Table of density, bulk modulus and elastic constant C33 for crystals of four elements

For each of 15 crystals of four elements, the density, bulk modulus and elastic constant C33 were calculated with MACE-MPA-0 in MACE and entered in the table below.

| crystal | density (g/cm³) | bulk modulus (GPa) | C33 (GPa) |
|---|---|---|---|
| BaSrMg4Bi4 (P-3m1) | 5.716 | 34.16 | 49 |
| CsLiBi2O6 (R3) | 6.918 | 44.18 | 105 |
| CuGeAsSe (R3m) | 5.368 | 55.62 | 101 |
| MgInAu2Sn (P-6m2) | 9.242 | 60.18 | 104 |
| CaTiSO2 (P3m1) | 3.563 | 108.73 | 196 |
| Sr2TiBiO6 (P4/mmm) | 6.072 | 125.74 | 275 |
| Mg3Zn2CuO6 (P3m1) | 4.129 | 126.23 | 154 |
| PrTiSO2 (P4/mmm) | 5.559 | 143.06 | 205 |
| Ta3MoSi4Ge4 (I4mm) | 9.549 | 159.56 | 382 |
| CoNiRu2Si8 (R3m) | 5.321 | 165.74 | 230 |
| MnFe7Ni5Ir (P4mm) | 9.470 | 180.22 | 274 |
| La2AlNiO6 (P4/mmm) | 6.705 | 182.56 | 270 |
| FeNi4Ir2Ge (P4/mmm) | 12.554 | 220.72 | 331 |
| Ta2VSiC2 (I4mm) | 9.805 | 235.86 | 413 |
| ZrTiMoN3 (I4mm) | 7.025 | 249.75 | 325 |

Sorting the table by elastic constant C33 shows the bulk modulus increasing for the most part. A departure from this is found for Sr2TiBiO6 and CoNiRu2Si8. Although the elastic constant C33 of Sr2TiBiO6 is higher (275 GPa versus 230 GPa), its bulk modulus is lower (125.74 GPa versus 165.74 GPa). Of the crystals in the table, Ta2VSiC2 has the highest elastic constant C33, at 413 GPa, and BaSrMg4Bi4 the lowest, at 49 GPa.